## On the minimum direct gap and ionisation energy of films that contain aluminium

The following table holds calculated minimum direct gap and ionisation energy for 12 films that contain aluminium. The calculations used vdW-DF-cx and were run in SIESTA. The crystal structures had been relaxed beforehand with PBEsol.

```json
[
  {"crystal": "NbAlO4(100)", "crystal structure": "C2/m", "film": "11.6 Å", "minimum direct gap (eV)": 3.296, "ionisation energy (eV)": 7.66},
  {"crystal": "Al3As2P(11-20)", "crystal structure": "P3m1", "film": "4.0 Å", "minimum direct gap (eV)": 2.247, "ionisation energy (eV)": 5.65},
  {"crystal": "AlAuTe2(11-20)", "crystal structure": "R3m", "film": "4.5 Å", "minimum direct gap (eV)": 2.018, "ionisation energy (eV)": 5.33},
  {"crystal": "LiAlS2(11-20)", "crystal structure": "R3m", "film": "5.6 Å", "minimum direct gap (eV)": 1.949, "ionisation energy (eV)": 6.07},
  {"crystal": "Al4GeO8(001)", "crystal structure": "C2/m", "film": "7.6 Å", "minimum direct gap (eV)": 1.732, "ionisation energy (eV)": 6.72},
  {"crystal": "AlInO3(11-20)", "crystal structure": "R3c", "film": "5.2 Å", "minimum direct gap (eV)": 1.653, "ionisation energy (eV)": 6.48},
  {"crystal": "AlGa4P5(11-20)", "crystal structure": "R3m", "film": "7.7 Å", "minimum direct gap (eV)": 1.592, "ionisation energy (eV)": 5.31},
  {"crystal": "Al2AsP(11-20)", "crystal structure": "R3m", "film": "15.8 Å", "minimum direct gap (eV)": 1.478, "ionisation energy (eV)": 5.36},
  {"crystal": "Al2Ga3SbAs4(11-20)", "crystal structure": "R3m", "film": "8.2 Å", "minimum direct gap (eV)": 1.321, "ionisation energy (eV)": 4.93},
  {"crystal": "Al2GaInP4(010)", "crystal structure": "Cm", "film": "9.8 Å", "minimum direct gap (eV)": 1.275, "ionisation energy (eV)": 5.36},
  {"crystal": "AlIn4As3P2(100)", "crystal structure": "I-4m2", "film": "8.4 Å", "minimum direct gap (eV)": 1.256, "ionisation energy (eV)": 5.06},
  {"crystal": "Sc2AlN3(010)", "crystal structure": "C2/c", "film": "13.9 Å", "minimum direct gap (eV)": 0.719, "ionisation energy (eV)": 3.84}
]
```

The minimum direct gap and the ionisation energy mostly rise together: crystals with a larger minimum direct gap usually show a higher ionisation energy. Compare Al3As2P(11-20) and Al4GeO8(001): the first has the larger minimum direct gap, 2.247 eV against 1.732 eV, but its ionisation energy is lower, 5.65 eV against 6.72 eV. Taking the 3 crystals that contain oxygen as a group, their mean ionisation energy is 6.95 eV, against 5.21 eV for all others.